**Calculated mean nearest-neighbour distance and density for crystals that contain antimony**

The table below lists the mean nearest-neighbour distance and density of 10 crystals that contain antimony. All values were calculated with SevenNet-0 in SevenNet.

| crystal | mean nearest-neighbour distance (Å) | density (g/cm³) |
|---|---|---|
| Al2Ga2InSb5 (R3m) | 2.71 | 4.85 |
| Ga4SbAs3 (P-43m) | 2.52 | 5.16 |
| Li2CuHgSb2 (P3m1) | 2.74 | 6.80 |
| FeSb (NiAs type) | 2.56 | 8.44 |
| SbO2 (rutile) | 2.15 | 6.20 |
| Ba2BiSbO6 (C2/m) | 2.21 | 7.17 |
| In7Ag4Sb (R3m) | 2.90 | 7.30 |
| Ba2LaSbO6 (C2/m) | 2.22 | 6.31 |
| CrSb2 (Pnn2) | 2.69 | 7.16 |
| Al2Ga3Sb4As (Imm2) | 2.64 | 4.77 |

The mean nearest-neighbour distance spans a range from 2.15 Å for SbO2 up to 2.90 Å for In7Ag4Sb. These are the smallest and largest values in the table. In this table, the density and the mean nearest-neighbour distance do not seem to be related in any clear way. It is instructive to compare Ba2BiSbO6 with CrSb2. Their density is almost the same (7.17 g/cm³ and 7.16 g/cm³), yet the mean nearest-neighbour distance is 2.21 Å for Ba2BiSbO6 and 2.69 Å for CrSb2. One point to remember is that some of these crystals exist only on paper. Calculations of this kind do not show whether they can all be made.